The elastic constant C12 and maximum zone-centre phonon frequency without LO shift given here for 9 crystals of four elements are computed values. They come from MACE-MPA-0 calculations carried out with MACE. The mean atomic mass in the table comes from the formula alone. No calculation was needed for it.

```
crystal	C12 (GPa)	max. phonon at Γ, no LO shift (cm⁻¹)	mean atomic mass (u)
MnPbAsP (P3m1)	32.49	304	92
TiNbSiC (P4/mmm)	237.43	440	45
Li2BiAsO6 (R3)	91.34	594	39
GaIn4Sb3As2 (R3m)	32.14	203	104
ScInCu2O4 (P-3m1)	71.13	679	44
Cd2MoSiO6 (Fm-3m)	161.88	828	44
SrSc2PbO6 (P4/mmm)	88.56	606	48
CsMg4As2P (P4/mmm)	13.20	278	51
Be2SiSnP4 (I-4)	56.52	547	36
```

Sorting by elastic constant C12 roughly sorts the crystals by maximum zone-centre phonon frequency without LO shift as well. Where the elastic constant C12 is higher, the maximum zone-centre phonon frequency without LO shift is usually higher. The trend does not hold for TiNbSiC and ScInCu2O4. TiNbSiC has a higher elastic constant C12 than ScInCu2O4 (237.43 GPa and 71.13 GPa). Its maximum zone-centre phonon frequency without LO shift of 440 cm⁻¹ is still lower than the 679 cm⁻¹ of ScInCu2O4. Of all crystals listed, TiNbSiC has the highest elastic constant C12 (237.43 GPa). CsMg4As2P has the lowest elastic constant C12 (13.20 GPa).